## Volume per atom and band gap of crystals of space group Imm2 that contain tellurium

Below you find the volume per atom and band gap of 8 crystals of space group Imm2 that contain tellurium. None of these values were measured. They were calculated with PBE in the unnamed plane-wave code.

| crystal | volume per atom (Å³) | band gap (eV) |
|---|---|---|
| Be3TeSe2 | 19.1 | 2.08 |
| Be3Te2S | 19.7 | 1.72 |
| Be3Te2Se | 20.8 | 1.95 |
| TiTe2 | 27.2 | 0.00 |
| Zn5Ag2SiTe8 | 30.6 | 0.04 |
| HgTe | 36.7 | 0.02 |
| In2Te3 | 38.7 | 0.13 |
| BaTe | 60.0 | 2.51 |

The volume per atom is largest for BaTe. Its value is 60.0 Å³. The volume per atom is smallest for Be3TeSe2. Its value is 19.1 Å³. The band gap does not rise or fall in any clear way with the volume per atom. For these crystals, the two seem unrelated. Some crystals contain beryllium. There are 3 of them. On average, their volume per atom is 19.9 Å³. For the others, the average is 38.6 Å³.